I ran PBEsol calculations in GPAW on 9 sheets that contain sulfur, and the table below collects their band gap and mean nearest-neighbour distance.

```
crystal,band gap (eV),mean nearest-neighbour distance (Å)
ZrHfTeSeS2,0.0,2.615
Zr3HfSe6S2,0.4,2.612
ScGe2SbS5,0.8,2.610
Pt6TeSe10S,1.2,2.479
Pt3Se4S2,1.4,2.442
W2MoTe2Se3S,1.5,2.516
Ga6Te4SeS,1.6,2.494
Al5GaSe3S3,1.7,2.353
Ga6Te2Se3S,1.9,2.454
```

Crystals with a larger mean nearest-neighbour distance mostly have a smaller band gap, though not in every case. W2MoTe2Se3S and Pt6TeSe10S do not fit the tendency. With 2.516 Å against 2.479 Å, W2MoTe2Se3S has the larger mean nearest-neighbour distance, while its band gap of 1.5 eV is larger than the 1.2 eV of Pt6TeSe10S.

Likewise, Ga6Te4SeS and Pt3Se4S2 do not follow the pattern. The larger mean nearest-neighbour distance belongs to Ga6Te4SeS (2.494 Å vs. 2.442 Å for Pt3Se4S2), while the band gap of Ga6Te4SeS, 1.6 eV, is larger than that of Pt3Se4S2, 1.4 eV. For ZrHfTeSeS2 and ScGe2SbS5, a near match in mean nearest-neighbour distance (2.615 Å, 2.610 Å) comes with a clear gap in band gap (0.0 eV, 0.8 eV).